## Table of Debye temperature, minimum optical phonon frequency, elastic constant C12 and elastic constant C13: crystals that contain gold

For 11 crystals that contain gold, the Debye temperature, minimum optical phonon frequency, elastic constant C12 and elastic constant C13 were calculated with PET-OMAD-S using UPET, and the table gives the results.

<table>
<tr><th>crystal</th><th>structure</th><th>elastic Debye temperature (K)</th><th>min. optical phonon at Γ (cm⁻¹)</th><th>C12 (GPa)</th><th>C13 (GPa)</th></tr>
<tr><td>TaAu</td><td>P4/mmm</td><td>267.25</td><td>105</td><td>148</td><td>168.54</td></tr>
<tr><td>Cu2AgAu</td><td>P4/mmm</td><td>246.62</td><td>101</td><td>106</td><td>133.66</td></tr>
<tr><td>InAu2Pd</td><td>P3m1</td><td>169.18</td><td>60</td><td>105</td><td>133.07</td></tr>
<tr><td>InAg2Au</td><td>P-3m1</td><td>202.48</td><td>59</td><td>83</td><td>82.14</td></tr>
<tr><td>Au2SnBi</td><td>P-6m2</td><td>146.85</td><td>55</td><td>70</td><td>69.38</td></tr>
<tr><td>AuSbTeSe</td><td>R3m</td><td>183.11</td><td>84</td><td>62</td><td>65.70</td></tr>
<tr><td>CsAu4Se3</td><td>P4/mmm</td><td>117.28</td><td>−61</td><td>40</td><td>37.31</td></tr>
<tr><td>BaAuAs</td><td>P6_3/mmc</td><td>212.09</td><td>50</td><td>43</td><td>33.87</td></tr>
<tr><td>SrAuO2</td><td>P4/mmm</td><td>304.95</td><td>15</td><td>150</td><td>32.53</td></tr>
<tr><td>KAuF4</td><td>I4/mcm</td><td>179.78</td><td>51</td><td>16</td><td>18.12</td></tr>
<tr><td>Y5AuTe4</td><td>I4/m</td><td>220.74</td><td>49</td><td>34</td><td>17.34</td></tr>
</table>

At 150 GPa, the elastic constant C12 of SrAuO2 is the highest in the set, and at 16 GPa, that of KAuF4 is the lowest. The elastic constant C12 and the elastic constant C13 mostly rise together across the table. Compare SrAuO2 with InAg2Au: the elastic constant C12 is 150 GPa against 83 GPa, while the elastic constant C13 is 32.53 GPa against 82.14 GPa, so SrAuO2 has the lower elastic constant C13 despite the higher elastic constant C12. With almost equal elastic constants C12 of 148 GPa and 150 GPa, the crystals TaAu and SrAuO2 still differ in elastic constant C13, at 168.54 GPa and 32.53 GPa.

The table reports imaginary phonon frequencies as negative numbers. Where one appears, the structure is not stable in this form.